Crystals of space group Pm compared by band gap and effective hole mass

LDA calculations in CP2K gave the band gap and effective hole mass listed here for 8 crystals of space group Pm. Structures: relaxed with PBEsol before these calculations. The mean atomic mass is not a calculated result but follows from the formula.

```
crystal       band gap (eV)  hole mass (mₑ)  mean atomic mass (u)
Mg7ZnCd2Te10            1.4             0.3                    87
Si2GeN4                 3.9             1.1                    26
Si8GeSnC10              1.2             0.6                    27
Al6GaInN8               2.6             0.9                    29
Zn8Cd2TeSeS8            0.4             0.3                    61
YAlGa2N4                1.6             2.2                    39
Al6Sb5As                0.7             0.2                    70
NaLaZnCd3P4             0.6             0.2                    69
```

Broadly, band gap and effective hole mass rise together, so a larger band gap usually means a larger effective hole mass. Compare Al6Sb5As and Zn8Cd2TeSeS8: the band gap is 0.7 eV against 0.4 eV, so larger for Al6Sb5As, but the effective hole mass of Al6Sb5As, 0.2 mₑ, is smaller than the 0.3 mₑ of Zn8Cd2TeSeS8.